# Calculated change in volume per atom and distance to the site's neighbours of point defects in crystals that contain selenium

Below are the change in volume per atom and distance to the site's neighbours of 10 point defects in crystals that contain selenium, obtained from PET-OMat-S calculations in UPET.

```
crystal     crystal structure                      defect  change in volume (%)  mean distance to neighbours (Å)
Li3LaSeC                 P3m1   P-doped, cell of 24 atoms                -1.007                             2.56
K2CdSiSe4                 I-4  Li-doped, cell of 32 atoms                -0.469                             2.55
Se                     P3_121   P-doped, cell of 27 atoms                 0.427                             2.35
Cd6SeS5                    Cm   P-doped, cell of 24 atoms                 0.552                             2.51
ZnAg2GeSe4                I-4  Cl-doped, cell of 32 atoms                 0.860                             2.74
Cd2TeSe                Pmn2_1                     12.5% I                 1.197                             3.11
Ga2HgSe4                  I-4  Br-doped, cell of 35 atoms                 1.252                             2.81
Sn2SeS3                  Imm2  Te-doped, cell of 24 atoms                 1.720                             2.91
Zn2TeSe                   R3m  In-doped, cell of 28 atoms                 2.399                             2.76
RbLiSe                 P4/nmm  Cd-doped, cell of 24 atoms                 3.434                             2.77
```

The smallest change in volume per atom, -1.007 %, belongs to P-doped Li3LaSeC, and the largest, 3.434 %, to Cd-doped RbLiSe. Crystals with a larger distance to the site's neighbours tend to have a larger change in volume per atom as well. Compared with In-doped Zn2TeSe, Cd2TeSe with 12.5% I has a larger distance to the site's neighbours (3.11 Å against 2.76 Å) but a smaller change in volume per atom (1.197 % against 2.399 %), contrary to the trend. Another counterexample concerns P-doped Li3LaSeC and P-doped Se. Although P-doped Li3LaSeC has the larger distance to the site's neighbours of the two (2.56 Å versus 2.35 Å), its change in volume per atom is smaller (-1.007 % versus 0.427 %).